Calculated defect formation energy and outward shift of the neighbours of point defects in crystals that contain fluorine

The table lists the defect formation energy and outward shift of the neighbours of 8 point defects in crystals that contain fluorine, as calculated with PBE in Quantum ESPRESSO.

\begin{tabular}{lrrrr}
\hline
crystal & crystal structure & defect & defect formation energy (eV) & mean outward shift of neighbours (Å) \\
\hline
Cu2NF & P-4m2 & F vacancy, cell of 31 atoms & 3.228 & -0.06 \\
FeNiF4 & Cmmm & F vacancy (next to 1 Fe and 2 Ni), cell of 23 atoms & 4.239 & -0.05 \\
CsCaF3 & cubic perovskite & Ca-on-Cs antisite, cell of 35 atoms & 1.453 & 0.00 \\
CrF3 & R-3c & F vacancy, cell of 31 atoms & 4.481 & 0.02 \\
LiF & I4/mmm & F vacancy, +0.5\% biaxial strain in the (001) plane, cell of 31 atoms & 7.015 & 0.04 \\
CsCdF3 & cubic perovskite & Cs vacancy, cell of 39 atoms & 5.737 & 0.10 \\
MgZnF4 & Cmmm & Mg vacancy, −2\% biaxial strain in the (001) plane, cell of 23 atoms & 11.729 & 0.13 \\
CsRbClF & P4mm & F vacancy, cell of 31 atoms & 5.583 & 1.17 \\
\hline
\end{tabular}

A general tendency is observed for the defect formation energy and the outward shift of the neighbours to rise together. An exception is formed by the F vacancy in LiF and the F vacancy in CsRbClF: the F vacancy in LiF has the higher defect formation energy (7.015 eV against 5.583 eV), yet its outward shift of the neighbours is smaller (0.04 Å against 1.17 Å). For the 3 crystals that contain caesium, the mean outward shift of the neighbours amounts to 0.42 Å. For all others it is 0.02 Å. Neutral defects are assumed throughout, and their energies are referred to the pure elements, with which atoms are exchanged.